## Fermi velocity and density of states near the Fermi level of crystals with the rock-salt structure

The following table collects Fermi velocity and density of states near the Fermi level for 6 crystals with the rock-salt structure. These are calculated values, obtained with LDA (VWN) using FLEUR. These calculations start from structures that had been relaxed with r2SCAN, not with the method used for the values themselves.

```
crystal  mean Fermi velocity (×10⁵ m/s)  DOS within 0.2 eV of the Fermi level (states/eV per atom)
VN                                 4.30                                                        0.8
ThC                                4.07                                                        0.5
ThN                                7.07                                                        0.5
AlAs                               7.49                                                        0.4
BeTe                               6.58                                                        0.3
ZnS                                3.74                                                        0.3
```

No clear connection between the density of states near the Fermi level and the Fermi velocity can be seen among the crystals listed.